Here I have collected transverse speed of sound and minimum optical phonon frequency for 8 crystals of space group C2/m. All values were calculated with SevenNet-l3i5, using SevenNet.

```
crystal	transverse speed of sound (km/s)	min. optical phonon at Γ (cm⁻¹)
MnFe6	3.338	132.6
Sr2PtSO6	2.384	98.3
Cd5SeS4	2.184	48.4
Cs4KF5	1.644	40.3
TiSn3Se4S4	1.866	39.5
Cs4TlF5	1.435	-50.0
MgSb2O6	2.784	-70.5
HfSi3S8	3.135	-151.4
```

MnFe6 has the highest transverse speed of sound here, at 3.338 km/s, and Cs4TlF5 the lowest, at 1.435 km/s. Transverse speed of sound and minimum optical phonon frequency do not appear to be connected in any clear way here. A reminder on reading the phonon table: frequencies given as negative numbers are imaginary frequencies, and they show that the structure is unstable in this form.